# Ionisation energy and minimum direct gap of films with (110) faces

Below are 9 films with (110) faces. The ionisation energy and minimum direct gap in the table come from PBE0@PBE calculations run in GPAW. The crystal structures were relaxed with PBEsol beforehand, and these calculations use those geometries.

```
crystal,crystal structure,film,ionisation energy (eV),minimum direct gap (eV)
MgCdTe2(110),I-42d,4.6 Å,6.498,3.8
CsI(110),CsCl type,12.7 Å,6.033,5.2
ZnTe(110),zinc blende,17.3 Å,6.016,3.2
CdTe(110),zinc blende,11.5 Å,6.046,2.7
MgCdSe2(110),I-42d,17.0 Å,7.014,3.4
CdSe(110),zinc blende,4.3 Å,6.647,3.4
SiS2(110),I-42d,7.6 Å,7.857,4.2
Pb3Te2Se(110),I4/mmm,12.7 Å,5.062,2.0
SrF2(110),fluorite,10.2 Å,8.644,8.2
```

There is a tendency for the ionisation energy to be higher where the minimum direct gap is larger. Compare CsI(110) with MgCdSe2(110): at 5.2 eV against 3.4 eV, the minimum direct gap of CsI(110) is larger, while its ionisation energy of 6.033 eV is lower than the 7.014 eV of MgCdSe2(110).